**Calculated band gap, formation energy, density and volume per atom for crystals of four elements**

Here you will find calculated values of the band gap, formation energy, density and volume per atom for 10 crystals of four elements. The calculations were done with PBE in Quantum ESPRESSO.

| crystal | band gap (eV) | formation energy (eV/atom) | density (g/cm³) | volume per atom (Å³) |
|---|---|---|---|---|
| SrHfAl2O6 (P4/mmm) | 2.24 | -2.892 | 6.726 | 10.272 |
| Hf2SiGeO8 (Immm) | 1.60 | -2.653 | 7.514 | 10.786 |
| Ca2NbRuO6 (I4/m) | 0.00 | -2.388 | 5.074 | 12.112 |
| ScPb2SbO6 (Fm-3m) | 2.67 | -1.812 | 8.183 | 13.740 |
| AlGaPN (Pc) | 0.00 | -0.430 | 3.746 | 15.702 |
| ScTaPb2S6 (Pmma) | 0.51 | -0.944 | 5.986 | 23.099 |
| ZnAlCuBi2 (Pmmm) | 0.00 | 0.287 | 8.020 | 23.765 |
| Rb2YAuCl6 (Fm-3m) | 2.03 | -1.722 | 3.572 | 31.127 |
| Cs2MgTiBr6 (P-3m1) | 0.00 | -1.610 | 3.921 | 34.618 |
| Hg4PTe2Br (Pmm2) | 0.00 | -0.145 | 6.937 | 34.960 |

Crystals with a larger volume per atom mostly have a higher formation energy as well, though not in every case. Rb2YAuCl6 and AlGaPN go against this tendency. The volume per atom of Rb2YAuCl6 (31.127 Å³) is larger than that of AlGaPN (15.702 Å³), yet its formation energy (-1.722 eV/atom) is lower than the formation energy of AlGaPN (-0.430 eV/atom). A further exception is Cs2MgTiBr6 compared with ZnAlCuBi2: Cs2MgTiBr6 has the larger volume per atom (34.618 Å³ against 23.765 Å³), yet its formation energy of -1.610 eV/atom is lower than the 0.287 eV/atom found for ZnAlCuBi2.

As a rule, PBE gives band gaps that lie below the measured ones. Not every crystal here is known to be makeable. Calculations like these cannot settle that, and some of the crystals exist only on paper.